# Calculated mean nearest-neighbour distance and formation energy for crystals that contain iridium

The mean nearest-neighbour distance and formation energy of 12 crystals that contain iridium follow. They were calculated with VASP, using PBE.

| crystal | mean nearest-neighbour distance (Å) | formation energy (eV/atom) |
|---|---|---|
| AgPtIr3 (R3m) | 2.726 | 0.1736 |
| Ir2MoB4 (Immm) | 2.025 | −0.1953 |
| Pt5IrSiGe2 (Pm) | 2.449 | −0.3738 |
| NiIr4Si10 (I4/m) | 2.411 | −0.4872 |
| Al8CoNiIr2 (C222) | 2.519 | −0.5346 |
| InCuIr4O8 (F-43m) | 2.099 | −0.5403 |
| Co2Ni4PtIrSi8 (Pm) | 2.316 | −0.5622 |
| Al8NiRhIr2 (C222) | 2.543 | −0.5981 |
| La2CuIrSb4 (P-4m2) | 2.963 | −0.6867 |
| ZrIr2 (cubic Laves) | 2.776 | −0.6951 |
| PtIrSi2 (Pmc2_1) | 2.422 | −0.7336 |
| TiIrO4 (Pmmm) | 1.979 | −1.8906 |

Sorting by mean nearest-neighbour distance gives no clear order in the formation energy. Of all entries, La2CuIrSb4 has the largest mean nearest-neighbour distance: 2.963 Å. At the other end is TiIrO4, with 1.979 Å.